Computed volume per atom, elastic constant C44 and Poisson's ratio for crystals of space group R-3m that contain arsenic

Below are 15 crystals of space group R-3m that contain arsenic with their volume per atom, elastic constant C44 and Poisson's ratio. The values come from calculations with PET-OMAD-S, run in UPET.

\begin{tabular}{lrrr}
\hline
crystal & volume per atom (Å³) & C44 (GPa) & Poisson's ratio \\
\hline
AlIn4Sb4As & 25.55 & 34 & 0.3473 \\
Ta2Nb3As5 & 17.93 & 88 & 0.3625 \\
TaNbAs2 & 17.81 & 85 & 0.3915 \\
As & 20.72 & 48 & 0.2212 \\
YSc3As4 & 20.79 & 68 & 0.2427 \\
K4CdAs2 & 37.42 & 5 & 0.2926 \\
Hf2AsC & 15.49 & 123 & 0.2528 \\
K3Cu3As2 & 23.66 & 18 & 0.2819 \\
MgHfAs2 & 20.12 & 43 & 0.2771 \\
Al2AsP & 16.95 & 62 & 0.2974 \\
Ca2AsCl & 25.64 & 25 & 0.2196 \\
Ba2AsCl & 35.43 & 18 & 0.2534 \\
Ca2AsI & 29.78 & 17 & 0.2319 \\
Ca2AsBr & 27.35 & 17 & 0.2355 \\
K4ZnAs2 & 35.51 & 3 & 0.3200 \\
\hline
\end{tabular}

Of these crystals, Hf2AsC has the highest elastic constant C44, at 123 GPa. K4ZnAs2 has the lowest elastic constant C44, at 3 GPa. Most pairs of crystals follow one pattern. The one with the higher elastic constant C44 has the smaller volume per atom. Compare Ta2Nb3As5 and Al2AsP. The elastic constant C44 is higher for Ta2Nb3As5 (88 GPa) than for Al2AsP (62 GPa). The volume per atom is larger for Ta2Nb3As5 (17.93 Å³) than for Al2AsP (16.95 Å³). Averaged over the 3 crystals that contain potassium, the elastic constant C44 is 9 GPa. For the others it is 52 GPa.